## Table of formation energies for crystals that contain tantalum

Below are formation energies of 10 crystals that contain tantalum. We calculated them with VASP at the RPA@r2SCAN level. The crystal structures were relaxed beforehand with r2SCAN+D3(BJ). Mean atomic masses were not calculated. They were taken from the formulas.

| crystal | structure | formation energy (eV/atom) | mean atomic mass (u) |
|---|---|---|---|
| TaPtSe4 | P-3m1 | -0.619 | 115.32 |
| TaSe2 | CdI2 type | -0.873 | 112.96 |
| HfTaSe4 | P-3m1 | -1.148 | 112.55 |
| Ta2ReSe4S2 | P3m1 | -0.702 | 103.12 |
| Ta2WSe4S2 | P3m1 | -0.871 | 102.86 |
| TaWS4 | R3m | -1.100 | 82.17 |
| TaS2 | R3m | -1.248 | 81.69 |
| TaS2 | R-3m | -1.211 | 81.69 |
| TaS2 | P6_3/mmc | -1.247 | 81.69 |
| TaMoS4 | P-6m2 | -1.125 | 67.52 |

Of all entries, TaPtSe4 has the highest formation energy, -0.619 eV/atom. TaS2 (R3m) has the lowest one, -1.248 eV/atom. In this table, formation energy and mean atomic mass tend to rise together. An example against the trend: Ta2ReSe4S2 has a formation energy of -0.702 eV/atom, TaSe2 one of -0.873 eV/atom. The mean atomic mass of Ta2ReSe4S2 is 103.12 u, which is lower than 112.96 u for TaSe2. The comparison of Ta2WSe4S2 with HfTaSe4 gives one more exception. Here Ta2WSe4S2 has the higher formation energy of the two, at -0.871 eV/atom compared with -1.148 eV/atom. But Ta2WSe4S2 has a lower mean atomic mass, at 102.86 u compared with 112.55 u for HfTaSe4. The 5 crystals that contain selenium have a mean formation energy of -0.843 eV/atom. The others average -1.186 eV/atom.